This section treats 8 crystals with the rutile structure. The table gives their lattice parameter a and formation energy, each computed with PET-MAD-S 1.6 in UPET 0.3.1.

| crystal | a (Å) | formation energy (eV/atom) |
|---|---|---|
| Mg2B | 5.80 | 0.38 |
| CuH2 | 4.13 | 0.28 |
| Hf2N | 5.32 | -1.37 |
| Zr2N | 5.42 | -1.42 |
| Ti2N | 4.94 | -1.50 |
| PbF2 | 5.59 | -2.51 |
| CaCl2 | 6.40 | -2.74 |
| CaF2 | 5.17 | -4.18 |

The lattice parameter a does not follow the formation energy in any evident way here. CaCl2 shows the largest lattice parameter a in the table (6.40 Å), while CuH2 shows the smallest (4.13 Å).